The following table gives electron affinity, minimum direct gap and ionisation energy for each of 20 films with (11-20) faces, as calculated at the PBEsol level in CP2K. Before these calculations, all structures were relaxed with r2SCAN.

| crystal | crystal structure | film | electron affinity (eV) | minimum direct gap (eV) | ionisation energy (eV) |
|---|---|---|---|---|---|
| Al2In3As3P2(11-20) | R3m | 6.2 Å | 4.8 | 0.633 | 5.389 |
| Ga3In2As4P(11-20) | R3m | 6.1 Å | 4.7 | 0.613 | 5.042 |
| In3P2N(11-20) | P3m1 | 7.9 Å | 4.6 | 0.814 | 5.304 |
| AlAs(11-20) | wurtzite | 6.0 Å | 4.3 | 1.357 | 5.370 |
| Cd2SeS(11-20) | R-3m | 3.9 Å | 4.3 | 1.031 | 5.282 |
| Al4GaSb2As3(11-20) | R3m | 8.3 Å | 4.2 | 1.202 | 5.011 |
| GaInAs2(11-20) | P3m1 | 10.4 Å | 4.1 | 0.879 | 5.006 |
| Ga2SbAs(11-20) | P3m1 | 8.3 Å | 3.9 | 1.144 | 4.898 |
| Ga2In3As3P2(11-20) | R3m | 8.3 Å | 3.8 | 1.144 | 4.994 |
| Al2SbAs(11-20) | P3m1 | 8.4 Å | 3.8 | 1.379 | 5.081 |
| MgZnO2(11-20) | R3m | 6.5 Å | 3.7 | 1.862 | 5.579 |
| MgCdTe2(11-20) | R3m | 9.2 Å | 3.7 | 1.901 | 5.570 |
| SnPbTeSe(11-20) | R3m | 4.4 Å | 3.6 | 1.330 | 4.652 |
| MgZn4S5(11-20) | R3m | 5.8 Å | 3.5 | 2.647 | 6.157 |
| SnPb2Se3(11-20) | P-3m1 | 4.3 Å | 3.4 | 1.404 | 4.660 |
| CaZn2P2(11-20) | P-3m1 | 8.0 Å | 3.0 | 1.284 | 4.258 |
| BaMgC2O6(11-20) | R-3m | 5.0 Å | 2.6 | 3.910 | 6.536 |
| BaAgAs(11-20) | P6_3/mmc | 4.6 Å | 2.6 | 0.838 | 3.445 |
| LaAlO3(11-20) | R-3c | 5.4 Å | 2.1 | 3.797 | 5.747 |
| Li5NCl2(11-20) | R-3m | 7.2 Å | 2.0 | 1.700 | 3.704 |

The electron affinity and the minimum direct gap tend to move in opposite directions: a larger electron affinity usually comes with a smaller minimum direct gap. Not every pair follows the rule. For AlAs(11-20) the electron affinity is 4.3 eV and for BaAgAs(11-20) it is 2.6 eV, yet the minimum direct gap of AlAs(11-20) (1.357 eV) is larger than that of BaAgAs(11-20) (0.838 eV). The same kind of deviation is seen between MgZnO2(11-20) and CaZn2P2(11-20). The electron affinity of MgZnO2(11-20) is larger than that of CaZn2P2(11-20) (3.7 eV and 3.0 eV), and yet the minimum direct gap of MgZnO2(11-20) is larger, at 1.862 eV against 1.284 eV. The 5 crystals that contain indium have a mean electron affinity of 4.4 eV, the others one of 3.4 eV.